**Crystals of space group P3m1 compared by elastic constant C13, formation energy, estimated Vickers hardness and elastic constant C12**

For 8 crystals of space group P3m1 we tabulate the elastic constant C13, formation energy, estimated Vickers hardness and elastic constant C12. These are computed results, obtained with SevenNet-l3i5+D3(BJ) using SevenNet.

| crystal | C13 (GPa) | formation energy (eV/atom) | estimated Vickers hardness (GPa) | C12 (GPa) |
|---|---|---|---|---|
| GaInSb2 | 28.01 | -0.047 | 2.0 | 31.5 |
| GaInAs2 | 35.30 | -0.215 | 3.7 | 37.9 |
| GaInP2 | 37.51 | -0.256 | 4.9 | 39.1 |
| Al4SbAs3 | 42.01 | -0.317 | 4.0 | 47.0 |
| GaAlAs2 | 39.62 | -0.369 | 4.2 | 52.0 |
| Al4As3P | 47.01 | -0.470 | 4.8 | 63.7 |
| GaInN2 | 85.56 | -0.253 | 9.6 | 111.7 |
| GaAlN2 | 97.67 | -1.074 | 15.7 | 138.2 |

Of the crystals listed, GaInSb2 has the highest formation energy (-0.047 eV/atom) and GaAlN2 the lowest (-1.074 eV/atom). As a general trend, a crystal with a higher elastic constant C12 tends to have a lower formation energy. The trend does not hold for GaInN2 and Al4SbAs3. Although the elastic constant C12 of GaInN2 is higher (111.7 GPa against 47.0 GPa), its formation energy of -0.253 eV/atom is higher than the -0.317 eV/atom of Al4SbAs3. The mean formation energy is -0.193 eV/atom among the 4 crystals that contain indium and -0.557 eV/atom among those that do not.